### Calculated defect formation energy and maximum atomic spin moment of nitrogen vacancies in crystals that contain nitrogen

The table below lists the defect formation energy and maximum atomic spin moment of 10 nitrogen vacancies in crystals that contain nitrogen. All values were calculated with PBEsol in ABINIT.

```
crystal    crystal structure                                      defect  defect formation energy (eV)  max. spin moment of an atom (μB)
Zr3Si3N8                  R3  N vacancy (next to 3 Si), cell of 27 atoms                         4.666                             0.079
Si3Ge3N8                  R3  N vacancy (next to 3 Ge), cell of 27 atoms                         2.673                             0.083
LiH2N                    I-4                 N vacancy, cell of 31 atoms                         3.197                             0.127
Ge2SiN4                   Cc   N vacancy (site 2 of 4), cell of 27 atoms                         3.487                             0.146
GaAlN2                 P-4m2                 N vacancy, cell of 31 atoms                         4.840                             0.080
Si3Sn3N8                  C2   N vacancy (site 3 of 4), cell of 27 atoms                         3.013                             0.149
Si3N4                  I-43d                 N vacancy, cell of 27 atoms                         5.458                             0.102
Si5GeN8                   Pm   N vacancy (site 2 of 8), cell of 27 atoms                         5.394                             0.208
Si4GeSnN8                 Pm   N vacancy (site 1 of 8), cell of 27 atoms                         2.394                             0.128
AlN                 wurtzite                 N vacancy, cell of 35 atoms                         3.083                             0.039
```

The values in the table do not show any clear tendency linking the maximum atomic spin moment with the defect formation energy. The 7 crystals that contain silicon have a mean maximum atomic spin moment of 0.128 μB, against 0.082 μB for the rest. The maximum atomic spin moment ranges from 0.039 μB for the N vacancy in AlN to 0.208 μB for the N vacancy in Si5GeN8. The defects are neutral, and their energies are for atoms exchanged with the pure elements.